## Calculated mean nearest-neighbour distance, formation energy and density of crystals of space group C2/m that contain germanium

Listed below are 14 crystals of space group C2/m that contain germanium together with their mean nearest-neighbour distance, formation energy and density, as calculated with PBE using VASP. The mean atomic mass requires no calculation, since it is determined by the formula alone.

| crystal | mean atomic mass (u) | mean nearest-neighbour distance (Å) | formation energy (eV/atom) | density (g/cm³) |
|---|---|---|---|---|
| Sc4GeO8 | 29.3 | 1.990 | -3.0229 | 3.9 |
| Mg4SiGeO8 | 23.3 | 1.885 | -2.4977 | 3.8 |
| Si3GeO8 | 23.7 | 1.788 | -2.3488 | 4.7 |
| SiGePb2O8 | 53.6 | 1.901 | -1.3403 | 7.6 |
| Ba3Ge2Pb7 | 167.3 | 3.238 | -0.3453 | 8.4 |
| CoGe | 65.8 | 2.397 | -0.2119 | 8.2 |
| Ge4SeS3 | 58.2 | 2.731 | -0.1983 | 4.7 |
| CoW3Si6Ge2 | 77.0 | 2.570 | -0.1218 | 9.3 |
| SiGe4SnN8 | 39.2 | 1.945 | -0.0045 | 6.2 |
| Si5Ge | 35.5 | 2.374 | 0.0075 | 2.8 |
| Si4Ge | 37.0 | 2.376 | 0.0112 | 2.9 |
| SiGe2Sn | 73.0 | 2.486 | 0.0698 | 4.7 |
| Ga3Ge | 70.4 | 2.723 | 0.0778 | 6.1 |
| Ge3Sn4 | 99.0 | 2.931 | 0.1823 | 6.4 |

For most pairs of crystals, the one with the higher mean atomic mass also has the larger mean nearest-neighbour distance. The comparison of SiGePb2O8 with Si5Ge departs from the trend: the mean atomic mass is 53.6 u for SiGePb2O8 and 35.5 u for Si5Ge, but the mean nearest-neighbour distance is 1.901 Å and 2.374 Å, so SiGePb2O8 has the smaller value. Among these crystals, Ba3Ge2Pb7 has the largest mean nearest-neighbour distance, at 3.238 Å, and Si3GeO8 the smallest, at 1.788 Å.